For 18 crystals of space group P2_1/c, the density, formation energy and mean nearest-neighbour distance were calculated with PBEsol in VASP and are given in the table.

| crystal | density (g/cm³) | formation energy (eV/atom) | mean nearest-neighbour distance (Å) |
|---|---|---|---|
| AgP2 | 5.15 | -0.041 | 2.2824 |
| CdP4 | 3.91 | -0.075 | 2.2699 |
| Pt5Se4 | 12.97 | -0.322 | 2.4362 |
| CoAs2 | 7.69 | -0.392 | 2.3100 |
| InCuBr3 | 5.64 | -0.583 | 2.5663 |
| TiCo2NiSi2 | 6.58 | -0.653 | 2.2985 |
| IrP2 | 9.33 | -0.794 | 2.2558 |
| TaSeN | 10.57 | -0.803 | 2.2217 |
| CsHSeO4 | 3.76 | -1.203 | 1.6387 |
| Sn2Sb2O7 | 4.71 | -1.285 | 1.9548 |
| BaBiO3 | 7.99 | -1.941 | 2.2599 |
| VO2 | 5.09 | -2.393 | 1.9203 |
| La2ZrPbO6 | 7.02 | -2.937 | 2.2000 |
| LuPO4 | 6.85 | -3.041 | 1.6660 |
| YNbO4 | 5.25 | -3.198 | 2.0041 |
| CaLa2NbO6 | 6.08 | -3.203 | 2.1299 |
| La2MgTiO6 | 6.15 | -3.397 | 2.0524 |
| La2ScAlO6 | 6.20 | -3.533 | 2.0282 |

Most crystals with a larger mean nearest-neighbour distance also show a higher formation energy. CaLa2NbO6 and CsHSeO4 are one exception to this tendency: CaLa2NbO6 has the larger mean nearest-neighbour distance (2.1299 Å against 1.6387 Å), yet its formation energy is lower (-3.203 eV/atom against -1.203 eV/atom). The tendency likewise fails for InCuBr3 and AgP2. With 2.5663 Å, InCuBr3 exceeds AgP2 (2.2824 Å) in mean nearest-neighbour distance, yet the formation energy of InCuBr3 (-0.583 eV/atom) is lower than that of AgP2 (-0.041 eV/atom).